### A look at mean nearest-neighbour distance, formation energy, effective hole mass and density in crystals that contain aluminium

The table below lists the mean nearest-neighbour distance, formation energy, effective hole mass and density of 8 crystals that contain aluminium, all calculated with SCAN in VASP.

```
crystal      structure  mean nearest-neighbour distance (Å)  formation energy (eV/atom)  hole mass (mₑ)  density (g/cm³)
Al4Sb3As         I-42m                                2.554                       -0.29           0.203              4.1
Al2BAsP2         I-4m2                                2.233                       -0.34           0.306              3.1
AlAs       zinc blende                                2.456                       -0.60           0.260              3.7
AlInS3              Cm                                2.370                       -0.95           1.330              3.8
LuScAl2S6       P2_1/c                                2.354                       -1.60           0.671              3.9
ScAl3O6             Cm                                1.859                       -3.41           2.229              3.8
LuYAl2O6         P-3m1                                1.923                       -3.62           1.271              6.0
LuYAl2O6           R32                                1.941                       -3.72           0.901              7.0
```

ScAl3O6 tops the list for effective hole mass with 2.229 mₑ, while Al4Sb3As comes last with 0.203 mₑ. As a rule, the mean nearest-neighbour distance falls as the effective hole mass rises in this table.

The tendency has exceptions, among them AlInS3 and Al2BAsP2. Although the effective hole mass of AlInS3 is larger, at 1.330 mₑ against 0.306 mₑ, its mean nearest-neighbour distance is larger: 2.370 Å against 2.233 Å. Among the 3 crystals that contain arsenic, the mean effective hole mass is 0.256 mₑ. For all the others it is 1.280 mₑ.